Calculated values of density of states near the Fermi level, surface energy, work function and mean nearest-neighbour distance for 12 films with (100) faces are collected in the table. All calculations used r2SCAN and were run in the unnamed plane-wave code.

```
crystal       crystal structure    film  DOS within 0.2 eV of the Fermi level (states/eV per atom)  surface energy (J/m²)  work function (eV)  mean nearest-neighbour distance (Å)
LiTiO2(100)            I4_1/amd  10.2 Å                                                       0.35                  1.180                 1.9                                1.983
ThNi(100)                  Pnma  13.9 Å                                                       0.88                  1.514                 2.6                                2.742
Ti2BC(100)               P2_1/m   4.4 Å                                                       0.49                  1.800                 3.2                                2.013
Ti2N(100)              I4_1/amd   4.1 Å                                                       0.49                  1.953                 3.4                                2.058
Zr2N(100)                rutile   5.4 Å                                                       1.14                  2.399                 3.5                                2.199
WMo8(100)                I4/mmm   9.4 Å                                                       0.92                  3.457                 3.8                                2.635
ZrAl3(100)               I4/mmm  10.0 Å                                                       0.37                  1.810                 4.3                                2.823
NbSiAs(100)              P4/nmm   7.0 Å                                                       0.50                  1.989                 4.5                                2.565
VNi2(100)                  Immm   3.7 Å                                                       1.47                  2.839                 4.5                                2.350
WMo(100)                   C2/m   4.4 Å                                                       0.96                  3.139                 4.5                                2.577
NiPdGe2(100)             Pmn2_1   7.0 Å                                                       0.45                  1.359                 4.6                                2.364
TiWO4(100)                 Cmmm  13.3 Å                                                       0.47                  0.924                 4.8                                1.910
```

Ordered by surface energy, the crystals fall roughly into the same order of density of states near the Fermi level. The trend does not hold for Ti2N(100) relative to ThNi(100). The surface energy is higher for Ti2N(100) (1.953 J/m²) than for ThNi(100) (1.514 J/m²), while the density of states near the Fermi level is lower for Ti2N(100) (0.49 states/eV per atom) than for ThNi(100) (0.88 states/eV per atom).

Another counterexample concerns WMo8(100) and Zr2N(100). Although WMo8(100) has the higher surface energy of the two (3.457 J/m² versus 2.399 J/m²), its density of states near the Fermi level is lower (0.92 states/eV per atom versus 1.14 states/eV per atom). Of the crystals listed, 4 contain titanium. Their density of states near the Fermi level averages 0.45 states/eV per atom, that of the others 0.84 states/eV per atom. The density of states near the Fermi level ranges from 0.35 states/eV per atom for LiTiO2(100) to 1.47 states/eV per atom for VNi2(100).